### Crystals of space group P4/mmm compared by longitudinal speed of sound, shear modulus and density

For 12 crystals of space group P4/mmm, the longitudinal speed of sound, shear modulus and density listed here come from calculations with MACE-MPA-0, carried out in MACE 0.3.16.

```
crystal     longitudinal speed of sound (km/s)  shear modulus (GPa)  density (g/cm³)
Zr2CO                                      7.6                  115             6.95
Mg2ZnPd                                    4.4                   29             5.47
TiTaCN                                     7.3                  177            10.24
SrNb2PbO6                                  6.0                   57             6.97
NbCoRu2                                    6.0                   93            10.50
Fe2NiCuPt4                                 4.6                   83            15.17
ZrNbCN                                     8.1                  144             7.42
TiRu2W                                     6.0                  122            12.40
CuRu                                       5.2                   60            10.52
AlNi2Si                                    6.2                   44             6.24
AlInSe2                                    3.7                   20             5.31
La2AlNiO6                                  6.9                  102             6.70
```

In most cases, the crystals with the higher longitudinal speed of sound are also the ones with the higher shear modulus. AlNi2Si and Fe2NiCuPt4 go against the tendency: AlNi2Si has the higher longitudinal speed of sound of the two (6.2 km/s against 4.6 km/s), while its shear modulus is lower (44 GPa against 83 GPa). Among the 3 entries that contain carbon, the mean shear modulus is 145 GPa, while for the others it is 68 GPa. AlInSe2 has the lowest shear modulus in the table (20 GPa), and TiTaCN the highest (177 GPa).